Calculated transverse speed of sound, mean nearest-neighbour distance and Poisson's ratio of crystals that contain nitrogen

The transverse speed of sound, mean nearest-neighbour distance and Poisson's ratio of 14 crystals that contain nitrogen were calculated with SevenNet at the SevenNet-0 level and are collected in the table.

| crystal | transverse speed of sound (km/s) | mean nearest-neighbour distance (Å) | Poisson's ratio |
|---|---|---|---|
| Mg3CdN (Pm-3m) | 2.38 | 2.3892 | 0.346 |
| NdCN2F (Cmcm) | 2.57 | 1.7141 | 0.313 |
| Sc2ZnN2F2 (F-43m) | 2.62 | 2.1600 | 0.387 |
| HfMoCN (I-4m2) | 2.86 | 2.1537 | 0.345 |
| Y3InN4 (R-3m) | 3.10 | 2.4257 | 0.311 |
| TaVN2 (Imm2) | 3.17 | 2.1447 | 0.354 |
| Hf3C2N (Immm) | 3.24 | 2.2946 | 0.271 |
| Ta2Nb3C2N3 (Amm2) | 3.48 | 2.2496 | 0.309 |
| Zr3TiNb2N6 (C2/m) | 3.65 | 2.1965 | 0.353 |
| ZrHfTi4N6 (C2/m) | 3.98 | 2.1606 | 0.310 |
| Lu3Si5N9O (Pbcm) | 3.98 | 1.8121 | 0.259 |
| Si3Ge3N8 (R3) | 4.96 | 1.7743 | 0.279 |
| Sc4AlGaN6 (P4/mmm) | 5.28 | 2.1343 | 0.268 |
| BN (zinc blende) | 8.27 | 1.5673 | 0.238 |

Of these crystals, Sc2ZnN2F2 has the highest Poisson's ratio, at 0.387, whilst BN has the lowest Poisson's ratio, at 0.238. On the whole, the transverse speed of sound is lower where the Poisson's ratio is higher. The tendency does not hold for TaVN2 against NdCN2F: the Poisson's ratio is higher for TaVN2 (0.354 against 0.313), whereas its transverse speed of sound is higher (3.17 km/s against 2.57 km/s). Some of these crystals exist only on paper, and calculations of this sort do not show which of them can be made.